Calculated mean nearest-neighbour distance, lattice parameter b and lattice parameter c for crystals of space group Pmmn that contain carbon

The table lists mean nearest-neighbour distance, lattice parameter b and lattice parameter c for 12 crystals of space group Pmmn that contain carbon, calculated with r2SCAN in VASP.

| crystal | mean nearest-neighbour distance (Å) | b (Å) | c (Å) |
|---|---|---|---|
| OsC2 | 1.605 | 4.1443 | 5.85 |
| RuC2 | 1.690 | 4.2680 | 5.33 |
| Ti2CN | 2.127 | 4.2776 | 6.07 |
| TiTaC2 | 2.188 | 4.4118 | 6.22 |
| Ti2SiC | 2.190 | 4.8454 | 7.29 |
| ScTaC2 | 2.221 | 4.5266 | 6.48 |
| ZrTiC2 | 2.223 | 4.5583 | 6.40 |
| TaNbC2 | 2.223 | 4.4761 | 6.33 |
| ZrNbC2 | 2.265 | 4.5998 | 6.50 |
| ZrHfC2 | 2.325 | 4.6731 | 6.61 |
| Hf2SiC | 2.342 | 5.1097 | 7.52 |
| Zr2SiC | 2.383 | 5.1679 | 7.57 |

Among these crystals, Zr2SiC has the largest mean nearest-neighbour distance, 2.383 Å, and OsC2 has the smallest, 1.605 Å. There is a general tendency for a larger mean nearest-neighbour distance to go with a larger lattice parameter b.

The comparison of ZrTiC2 with Ti2SiC runs against the tendency: the mean nearest-neighbour distance of ZrTiC2 is larger (2.223 Å against 2.190 Å), whereas its lattice parameter b is smaller (4.5583 Å against 4.8454 Å). In the series Ti2SiC 2.190 Å, Zr2SiC 2.383 Å, Hf2SiC 2.342 Å, only one element changes, moving down a group of the periodic table, but the mean nearest-neighbour distance does not change in a single direction.